The table lists 10 crystals that contain carbon with their elastic constant C12, elastic constant C13, elastic constant C11 and elastic constant C44. All values were calculated with SevenNet-l3i5 in SevenNet.

| crystal | structure | C12 (GPa) | C13 (GPa) | C11 (GPa) | C44 (GPa) |
|---|---|---|---|---|---|
| Zr5Al2C3 | R-3m | 86 | 81.0 | 237.3 | 75.05 |
| GeSn2C | P-4m2 | 65 | 63.5 | 81.0 | 20.44 |
| ZrHf2C2N | P-3m1 | 148 | 142.4 | 422.6 | 144.53 |
| MgTaInC | P-6m2 | 76 | 53.9 | 197.5 | 14.11 |
| Mo3SiC2 | P6_3/mmc | 186 | 221.1 | 271.8 | 77.14 |
| Ti6VSiC4 | P-6m2 | 134 | 104.9 | 331.6 | 61.85 |
| TaMoC2 | P-6m2 | 191 | 140.8 | 471.4 | 137.38 |
| TiRuCN | P4/mmm | 285 | 170.8 | 358.6 | 49.23 |
| ZrTaSiC | R3m | 101 | 134.7 | 273.8 | 98.37 |
| HfTaC2 | P-3m1 | 137 | 149.6 | 463.4 | 103.50 |

TiRuCN has the highest elastic constant C12 in the table, 285 GPa. GeSn2C has the lowest, 65 GPa. In most cases, a crystal with a higher elastic constant C12 also has a higher elastic constant C13. This is a tendency, not a law. Compare TaMoC2 and HfTaC2: elastic constant C12 191 GPa and 137 GPa, elastic constant C13 140.8 GPa and 149.6 GPa. Here the crystal with the higher elastic constant C12 has the lower elastic constant C13, against the trend.